**Computed band gaps for crystals of space group P-4m2**

The following table gives band gaps for 13 crystals of space group P-4m2. The values were obtained from LDA calculations performed with ABINIT. The geometries were not optimised in these runs but taken from relaxations performed with r2SCAN. Unlike the other columns, the mean atomic mass is determined by the formula alone.

| crystal | band gap (eV) | mean atomic mass (u) |
|---|---|---|
| ZrHf3O8 | 4.33 | 63 |
| HfSiO4 | 2.42 | 45 |
| HfTiO4 | 2.37 | 48 |
| HfSnO4 | 1.90 | 60 |
| HfGeO4 | 1.15 | 53 |
| Al2CO | 0.88 | 20 |
| Al2SbAs | 0.60 | 63 |
| HgPbS2 | 0.38 | 118 |
| TiSiC2 | 0.29 | 25 |
| ZrSiC2 | 0.00 | 36 |
| TaSiC2 | 0.00 | 58 |
| Al2AsN | 0.00 | 36 |
| HfSiC2 | 0.00 | 58 |

For the 6 crystals that contain oxygen, the band gap averages 2.17 eV. The remaining crystals average 0.18 eV. Comparing band gap with mean atomic mass across the table reveals no clear trend.